This brief covers 8 crystals of three elements. Their elastic constant C44, longitudinal speed of sound, elastic constant C13 and mean nearest-neighbour distance, as listed in the table, were calculated with PET-OMAD-S in UPET 0.3.1.

| crystal | structure | C44 (GPa) | longitudinal speed of sound (km/s) | C13 (GPa) | mean nearest-neighbour distance (Å) |
|---|---|---|---|---|---|
| BaMgSi | P4/nmm | 17.28 | 4.076 | 20 | 3.00 |
| Ca2PCl | R-3m | 19.28 | 5.205 | 19 | 2.85 |
| Cd3HgTe4 | P-4m2 | 18.36 | 2.992 | 35 | 2.81 |
| AlGaBi2 | P-4m2 | 26.25 | 3.172 | 33 | 2.74 |
| Ti2CuAg | P4/mmm | 70.13 | 4.771 | 106 | 2.68 |
| Hf3CN2 | P6_322 | 120.57 | 5.546 | 98 | 2.27 |
| Zr2TaC3 | I4/mmm | 125.23 | 6.976 | 77 | 2.25 |
| Si3Sn3N8 | R3 | 66.41 | 7.038 | 124 | 1.81 |

A larger mean nearest-neighbour distance is, for the most part, accompanied by a lower longitudinal speed of sound. The tendency does not hold for BaMgSi compared with Cd3HgTe4. Although the mean nearest-neighbour distance of BaMgSi is larger, 3.00 Å as opposed to 2.81 Å, its longitudinal speed of sound of 4.076 km/s is higher than the 2.992 km/s of Cd3HgTe4.

Ca2PCl and Cd3HgTe4 have nearly the same mean nearest-neighbour distance (2.85 Å and 2.81 Å) but clearly different values of longitudinal speed of sound (5.205 km/s and 2.992 km/s). The highest longitudinal speed of sound in the table belongs to Si3Sn3N8 (7.038 km/s). The lowest belongs to Cd3HgTe4 (2.992 km/s).